### Crystals of space group Cm and their calculated effective electron mass and formation energy

The entries in the table are the effective electron mass and formation energy of 10 crystals of space group Cm, computed with r2SCAN in VASP 6.6.1.

```
crystal        electron mass (mₑ)  formation energy (eV/atom)
LaY2Sc3O9                   1.095                      −3.766
HfSi2SnO8                   0.432                      −2.751
In4BP5                      0.318                      −0.211
MgZnO2                      0.296                      −2.297
Ga3AlN4                     0.220                      −0.928
Al2Ga2InN5                  0.217                      −0.930
GaIn4BP6                    0.177                      −0.223
Ge3Sb2Te3SeS2               0.166                      −0.087
Ge3Sb2Te3Se2S               0.154                      −0.082
AlIn2AsP2                   0.105                      −0.479
```

If the crystals are compared in pairs, the one with the higher formation energy mostly has the smaller effective electron mass. An exception is found in In4BP5 and Al2Ga2InN5, where the crystal with the higher formation energy, In4BP5 (−0.211 eV/atom against −0.930 eV/atom), has the larger effective electron mass, 0.318 mₑ against 0.217 mₑ. One more exception involves Ge3Sb2Te3SeS2 and AlIn2AsP2. If we compare the two, the formation energy of Ge3Sb2Te3SeS2 is higher, −0.087 eV/atom against −0.479 eV/atom. Its effective electron mass, however, is larger: 0.166 mₑ for Ge3Sb2Te3SeS2 and 0.105 mₑ for AlIn2AsP2. If we separate the 3 crystals that contain oxygen from the others, their mean effective electron mass is 0.608 mₑ against 0.194 mₑ. The effective electron mass ranges from 0.105 mₑ for AlIn2AsP2 to 1.095 mₑ for LaY2Sc3O9.